Fermi velocity and density of states near the Fermi level across crystals that contain nickel

We run PW91 calculations in FLEUR on 8 crystals that contain nickel and collect their Fermi velocity and density of states near the Fermi level in the table below. The structures we start from come out of an earlier relaxation with PBEsol, not with the method used here. We don't compute the mean atomic mass. It follows directly from the chemical formula.

```
crystal,structure,mean Fermi velocity (×10⁵ m/s),mean atomic mass (u),DOS within 0.2 eV of the Fermi level (states/eV per atom)
Ni2RuGe,Heusler,1.75,73,1.2
AlCoNiCu,I-4m2,1.86,52,1.2
Ni2AuSb,Heusler,5.39,109,0.6
NiMo3,Cu3Au type,5.43,87,0.8
Ni2AuPb,Heusler,5.74,130,0.6
Ni2AuGe,Heusler,5.78,97,0.6
MgNiBi,half-Heusler,6.81,97,0.5
Ni2AuSn,Heusler,6.82,108,0.5
```

Of all these crystals, Ni2RuGe shows the lowest Fermi velocity at 1.75 ×10⁵ m/s, while Ni2AuSn reaches 6.82 ×10⁵ m/s, the highest Fermi velocity here. Fermi velocity and density of states near the Fermi level tend to pull in opposite directions here: a higher Fermi velocity usually comes with a lower density of states near the Fermi level. One exception shows up with NiMo3 and Ni2AuSb: NiMo3 has the higher Fermi velocity (5.43 ×10⁵ m/s against 5.39 ×10⁵ m/s), and still its density of states near the Fermi level is higher, 0.8 states/eV per atom against 0.6 states/eV per atom.